Computed mean nearest-neighbour distance and density for crystals of four elements

In a series of VASP calculations with PBEsol, the mean nearest-neighbour distance and density were determined for 13 crystals of four elements, and the table summarizes the outcome. No calculation was needed for the mean atomic mass, which is obtained directly from the chemical formula.

| crystal | structure | mean nearest-neighbour distance (Å) | density (g/cm³) | mean atomic mass (u) |
|---|---|---|---|---|
| Pb4TeSeS2 | Fmm2 | 2.934 | 7.5 | 137.4 |
| BaSrLi2P2 | Imm2 | 2.763 | 3.6 | 50.1 |
| TaPtIrW | Pmm2 | 2.745 | 20.4 | 188.0 |
| YGaInAs3 | C2/m | 2.735 | 6.3 | 83.0 |
| Zn2Cd4Te3Se3 | P3m1 | 2.608 | 5.7 | 100.0 |
| Ca6Si2SO | C2/m | 2.522 | 2.4 | 34.5 |
| GaCuHg2S4 | I-4 | 2.343 | 6.4 | 82.8 |
| YFeAsO | P4/nmm | 2.257 | 6.6 | 58.9 |
| Sr3NiIrO6 | R-3c | 2.140 | 7.0 | 55.4 |
| ZnSiCS | P3m1 | 2.032 | 4.1 | 34.4 |
| Ag4BN2Cl | P4/mmm | 1.993 | 6.8 | 63.2 |
| TaNbAl2O8 | Cmmm | 1.941 | 6.1 | 38.0 |
| Li2BeSiO4 | C222_1 | 1.710 | 2.6 | 14.4 |

As a rule, though not without exceptions, the crystals with a larger mean nearest-neighbour distance are also those with a higher mean atomic mass. Not all crystals follow the trend, as Ca6Si2SO and Ag4BN2Cl show. The mean nearest-neighbour distance is larger for Ca6Si2SO (2.522 Å versus 1.993 Å), but the mean atomic mass of Ca6Si2SO, 34.5 u, is lower than that of Ag4BN2Cl, 63.2 u.